# Band gap, formation energy and mean nearest-neighbour distance in a set of crystals that contain fluorine

Here we look at 10 crystals that contain fluorine. Their band gap, formation energy and mean nearest-neighbour distance were calculated with PBEsol, using CP2K, and are given in the table.

\begin{tabular}{lrrrr}
\hline
crystal & structure & band gap (eV) & formation energy (eV/atom) & mean nearest-neighbour distance (Å) \\
\hline
CaF2 & fluorite & 7.1 & -3.931 & 2.35 \\
CsCaF3 & cubic perovskite & 7.0 & -3.467 & 2.45 \\
MgZn3F8 & Immm & 3.8 & -2.572 & 2.01 \\
CsZnF3 & cubic perovskite & 3.5 & -2.477 & 2.29 \\
CsCdF3 & cubic perovskite & 3.1 & -2.440 & 2.43 \\
LiHF2 & R-3m & 8.0 & -2.363 & 1.36 \\
NaHF2 & R-3m & 6.8 & -2.279 & 1.44 \\
NaTlF2 & R-3m & 2.5 & -2.144 & 2.47 \\
K2LiF6 & P-62m & 0.0 & -1.625 & 2.22 \\
AgHF2 & R-3m & 1.4 & -1.257 & 1.47 \\
\hline
\end{tabular}

Of all the crystals in the table, LiHF2 has the largest band gap (8.0 eV) and K2LiF6 the smallest (0.0 eV). When we compare the formation energy with the band gap, we see that a higher formation energy usually comes with a smaller band gap. LiHF2 and MgZn3F8 depart from this pattern. The formation energy is higher for LiHF2 (-2.363 eV/atom) than for MgZn3F8 (-2.572 eV/atom), yet the band gap of LiHF2, at 8.0 eV, is larger than the 3.8 eV found for MgZn3F8.